Minimum direct gap and ionisation energy of films with (11-20) faces that contain selenium

This page collects minimum direct gap and ionisation energy for 14 films with (11-20) faces that contain selenium. All values come from r2SCAN calculations in the unnamed plane-wave code.

```json
[
  {"crystal": "Cd3SeS2(11-20)", "crystal structure": "P-3m1", "film": "7.7 Å", "minimum direct gap (eV)": 0.6, "ionisation energy (eV)": 5.35},
  {"crystal": "InHgPSe(11-20)", "crystal structure": "R3m", "film": "12.6 Å", "minimum direct gap (eV)": 1.0, "ionisation energy (eV)": 5.56},
  {"crystal": "Li5Ga5Te8Se2(11-20)", "crystal structure": "–", "film": "11 Å, Se at the surface", "minimum direct gap (eV)": 1.1, "ionisation energy (eV)": 5.42},
  {"crystal": "CdHg2Te2Se(11-20)", "crystal structure": "P3m1", "film": "9.2 Å", "minimum direct gap (eV)": 1.2, "ionisation energy (eV)": 5.37},
  {"crystal": "Cd5SeS4(11-20)", "crystal structure": "R3m", "film": "8.5 Å", "minimum direct gap (eV)": 2.0, "ionisation energy (eV)": 6.20},
  {"crystal": "ZnCdSe2(11-20)", "crystal structure": "P3m1", "film": "10.3 Å", "minimum direct gap (eV)": 2.0, "ionisation energy (eV)": 5.99},
  {"crystal": "Zn2Cd2SeS3(11-20)", "crystal structure": "R3m", "film": "10.0 Å", "minimum direct gap (eV)": 2.1, "ionisation energy (eV)": 6.11},
  {"crystal": "MgCdSe2(11-20)", "crystal structure": "R3m", "film": "10.8 Å", "minimum direct gap (eV)": 2.4, "ionisation energy (eV)": 6.19},
  {"crystal": "MgZn4SeS4(11-20)", "crystal structure": "R3m", "film": "5.8 Å", "minimum direct gap (eV)": 3.0, "ionisation energy (eV)": 6.15},
  {"crystal": "Mg2Zn3TeSe4(11-20)", "crystal structure": "R3m", "film": "4.1 Å", "minimum direct gap (eV)": 3.0, "ionisation energy (eV)": 6.07},
  {"crystal": "Mg2Zn2SeS3(11-20)", "crystal structure": "P3m1", "film": "5.9 Å", "minimum direct gap (eV)": 3.2, "ionisation energy (eV)": 6.15},
  {"crystal": "Zn2BeTeSe2(11-20)", "crystal structure": "P3m1", "film": "4.0 Å", "minimum direct gap (eV)": 3.2, "ionisation energy (eV)": 6.04},
  {"crystal": "Zn4SeS3(11-20)", "crystal structure": "P3m1", "film": "3.8 Å", "minimum direct gap (eV)": 3.5, "ionisation energy (eV)": 6.47},
  {"crystal": "Mg2SeS(11-20)", "crystal structure": "–", "film": "8 Å, S at the surface", "minimum direct gap (eV)": 3.7, "ionisation energy (eV)": 6.61}
]
```

Crystals with a larger minimum direct gap mostly have a higher ionisation energy as well. One departure is seen for Zn2BeTeSe2(11-20), whose minimum direct gap of 3.2 eV is larger than the 2.0 eV of Cd5SeS4(11-20), while its ionisation energy of 6.04 eV is lower than the 6.20 eV of Cd5SeS4(11-20). For the 5 crystals that contain magnesium, the mean ionisation energy is 6.23 eV. For all others it is 5.83 eV. At the top of the range for ionisation energy stands Mg2SeS(11-20) with 6.61 eV. At the bottom stands Cd3SeS2(11-20) with 5.35 eV.